### Survey of distance to the site's neighbours and density of states near the Fermi level across point defects in crystals that contain niobium

Listed below are 15 point defects in crystals that contain niobium together with their distance to the site's neighbours and density of states near the Fermi level, each obtained from an r2SCAN calculation in the unnamed code.

| crystal | crystal structure | defect | mean distance to neighbours (Å) | DOS within 0.4 eV of the Fermi level (states/eV per atom) |
|---|---|---|---|---|
| NbB2 | P6/mmm | 12.5% Al | 2.027 | 0.33 |
| TaNbN2 | P-6m2 | V-doped, cell of 36 atoms | 2.176 | 0.17 |
| ZrHfNbN3 | Imm2 | 11.1% Ta | 2.212 | 0.31 |
| NbMoN2 | Pmm2 | Hf-doped, cell of 32 atoms | 2.232 | 0.36 |
| TaNbC2 | R-3m | B-doped, cell of 28 atoms | 2.248 | 0.32 |
| Ta2Nb3N5 | P-6m2 | 6.67% O | 2.254 | 0.08 |
| Nb4N5 | I4/m | O-doped, cell of 36 atoms | 2.269 | 0.24 |
| HfTaNbC3 | I4mm | Mo-doped, cell of 30 atoms | 2.272 | 0.29 |
| Nb4N3 | I4/mmm | P-doped, cell of 35 atoms | 2.375 | 0.41 |
| Hf3TaNb2N6 | P3m1 | 16.7% S | 2.587 | 0.31 |
| NbAl2Ni | I-4m2 | Ga-doped, cell of 36 atoms | 2.747 | 0.77 |
| Nb3W | Pmmm | Re-doped, −0.8% biaxial strain in the (100) plane, cell of 32 atoms | 2.777 | 0.89 |
| NbRu3 | Cu3Au type | 25% Zr | 2.809 | 1.06 |
| Nb3Si | Pm-3n | Ge-doped, cell of 32 atoms | 2.880 | 1.02 |
| Nb4Al3 | P6/mmm | Mo-doped, cell of 28 atoms | 3.035 | 0.76 |

In terms of distance to the site's neighbours, Mo-doped Nb4Al3 (3.035 Å) and NbB2 with 12.5% Al (2.027 Å) mark the two ends of the range. Crystals with a higher density of states near the Fermi level tend, on the whole, to have a larger distance to the site's neighbours as well. One departure from the trend involves NbB2 with 12.5% Al and Ta2Nb3N5 with 6.67% O. The density of states near the Fermi level is 0.33 states/eV per atom for NbB2 with 12.5% Al and 0.08 states/eV per atom for Ta2Nb3N5 with 6.67% O, whereas the distance to the site's neighbours is 2.027 Å and 2.254 Å respectively, so the distance to the site's neighbours of NbB2 with 12.5% Al is smaller despite its higher density of states near the Fermi level. Averaged over the 7 crystals that contain nitrogen, the distance to the site's neighbours is 2.301 Å. For the remaining crystals the average is 2.599 Å.